A survey of crystals of three elements: computed formation energy, elastic constant C12 and minimum optical phonon frequency

For 7 crystals of three elements, the formation energy, elastic constant C12 and minimum optical phonon frequency listed in the table are results of calculations carried out with UPET 0.3.1 at the PET-OMat-S level.

```
crystal      structure  formation energy (eV/atom)  C12 (GPa)  min. optical phonon at Γ (cm⁻¹)
Co4SiGe3            R3                     -0.2904        113                              141
Ta3NbC2           P3m1                     -0.6038        116                               55
TiCo2Mo        Heusler                     -0.0829        165                              167
CuAuSb2          P-3m1                     -0.0267         70                               65
Al2CuRh        Heusler                     -0.6236        138                              129
NbNiSi    half-Heusler                     -0.3828        143                              246
TaNbMo2        Heusler                     -0.1360        154                              178
```

The data suggest that the minimum optical phonon frequency is generally higher in crystals whose elastic constant C12 is higher. One pair that goes against it is TiCo2Mo and NbNiSi. Although TiCo2Mo has the higher elastic constant C12, 165 GPa compared with 143 GPa, its minimum optical phonon frequency of 167 cm⁻¹ is lower than the 246 cm⁻¹ of NbNiSi.